The table below lists the formation energies of 14 crystals of two elements, which we calculate with RPA@r2SCAN in VASP 6.6.1. All structures come from a prior relaxation with r2SCAN. Unlike the other values, the mean atomic mass follows directly from the formula.

| crystal | mean atomic mass (u) | formation energy (eV/atom) |
|---|---|---|
| SnC7 (P-43m) | 25.35 | 1.297 |
| Cu2C (antifluorite) | 46.37 | 0.922 |
| Mg2C3 (C2/m) | 16.93 | 0.082 |
| V2In (I4/mmm) | 72.23 | -0.018 |
| TaPd (CsCl type) | 143.69 | -0.021 |
| Ni2Mo (Immm) | 71.11 | -0.032 |
| AuPd3 (Cmmm) | 129.06 | -0.041 |
| Pt2B (P4/mmm) | 133.66 | -0.052 |
| NbMo (Cmmm) | 94.43 | -0.078 |
| InAu (NiAs type) | 155.89 | -0.215 |
| ZnTe (wurtzite) | 96.49 | -0.615 |
| AlIr (CsCl type) | 109.60 | -0.985 |
| TiO2 (rutile) | 26.62 | -3.187 |
| Al2O3 (R-3c) | 20.39 | -3.408 |

The formation energy ranges from -3.408 eV/atom for Al2O3 to 1.297 eV/atom for SnC7. Sorting by mean atomic mass does not bring the formation energy values into any clear order. A mean formation energy of 0.767 eV/atom holds for the 3 crystals that contain carbon, against -0.787 eV/atom for the remaining ones.